Below are the minimum optical phonon frequency, volume per atom, formation energy and maximum zone-centre phonon frequency without LO shift of 8 crystals that contain barium, all calculated with SevenNet-l3i5+D3(BJ) using SevenNet 0.13.0.

```
crystal              min. optical phonon at Γ (cm⁻¹)  volume per atom (Å³)  formation energy (eV/atom)  max. phonon at Γ, no LO shift (cm⁻¹)
BaCdSO (R3m)                                    30.8                21.323                       -1.57                                312.45
Ba7CaPb8O24 (Pm-3m)                           -159.4                16.057                       -1.76                                602.70
BaZrPb2O7 (Imma)                              -175.7                14.786                       -1.89                                701.31
Ba7CaSn8O24 (Pm-3m)                            -90.8                14.266                       -2.30                                740.07
BaHfGe2O7 (Imma)                              -120.0                11.852                       -2.35                                828.34
Ba2ZrPbO6 (P4/mmm)                              68.8                15.625                       -2.56                                663.11
BaHfAl2O6 (R32)                               -245.3                10.804                       -2.96                                739.65
BaTiO3 (P4mm)                                 -127.6                13.066                       -3.18                                531.52
```

Crystals with a larger volume per atom mostly have a higher formation energy as well. Against this trend, Ba2ZrPbO6 has a formation energy of -2.56 eV/atom, which is lower than the -2.30 eV/atom of Ba7CaSn8O24, although its volume per atom of 15.625 Å³ is larger than the 14.266 Å³ of Ba7CaSn8O24.

Negative values in the table below stand for imaginary frequencies. Where one appears, the structure is not stable in the form given.